### Calculated values of Debye temperature, elastic constant C13 and elastic constant C11 for crystals of three elements

In the table that follows, 16 crystals of three elements are listed together with their Debye temperature, elastic constant C13 and elastic constant C11. These values were not measured but calculated, with MACE-MPA-0 in MACE.

```
crystal    structure  elastic Debye temperature (K)  C13 (GPa)  C11 (GPa)
Na5Au3O4      I4/mmm                         283.31       22.6      77.86
In6SbAs5        P3m1                         200.81       30.5      80.05
Ga2GeS         I-42d                         266.86       45.3      87.03
In2Ni3Ag      P6/mmm                         263.27       56.0     135.55
Si5SnC6         P3m1                         842.01       77.3     389.36
Ni3Ag3Sn2      P-6m2                         240.22       80.6     132.34
VCo2Si6        P-3m1                         511.66       91.4     229.74
Ga4InN5         R-3m                         562.91       94.7     359.38
Ti2GaCu       I4/mmm                         366.67       97.8     152.33
Ti6NO2         P-31m                         639.10      127.9     303.16
Co2NiAg       P4/mmm                         397.58      128.7     217.16
TiCo4W          R-3m                         408.28      129.8     330.47
NbSiN2          P3m1                         639.39      139.3     402.96
CoPdPt          I4mm                         344.08      167.8     354.08
Ti2NbRu3      P4/mmm                         381.57      175.2     365.89
NbCoRu2       P4/mmm                         413.48      218.9     326.14
```

In most cases, a crystal with a higher elastic constant C13 than another also had a higher elastic constant C11. An exception was found in Co2NiAg and Si5SnC6. Although the elastic constant C13 was higher for Co2NiAg (128.7 GPa) than for Si5SnC6 (77.3 GPa), the elastic constant C11 of Co2NiAg was lower: 217.16 GPa against 389.36 GPa. The mean elastic constant C13 was 177.8 GPa for the 3 crystals that contain niobium and 88.5 GPa for the others. Of all the crystals listed, NbCoRu2 had the highest elastic constant C13 and Na5Au3O4 the lowest.